## Calculated elastic constant C11 and lattice parameter a of crystals with the zinc-blende structure

Calculations with SevenNet-0 in SevenNet 0.13.0 were made for 11 crystals with the zinc-blende structure, and the elastic constant C11 and lattice parameter a obtained from them are listed below. Unlike the other columns, the mean atomic mass was not calculated but taken from the chemical formula.

```
crystal,C11 (GPa),mean atomic mass (u),a (Å)
InAs,58.5,95,6.1908
PtGe,64.3,134,5.6234
AlN,268.8,20,4.4001
HgS,50.9,116,6.0106
NbC,261.1,52,4.8625
BeTe,73.3,68,5.6673
CdS,57.5,72,5.9420
InP,94.9,73,5.9572
HgSe,48.7,140,6.2735
InGe,52.8,94,6.2327
TaGe,52.1,127,5.8024
```

- Among the crystals of the table, AlN had the highest elastic constant C11, at 268.8 GPa, and HgSe the lowest, at 48.7 GPa.
- Crystals with a higher elastic constant C11 tended to have a lower mean atomic mass.
- One exception was PtGe: its elastic constant C11 was higher than that of InGe (64.3 GPa against 52.8 GPa), yet its mean atomic mass, 134 u, was higher than the 94 u of InGe.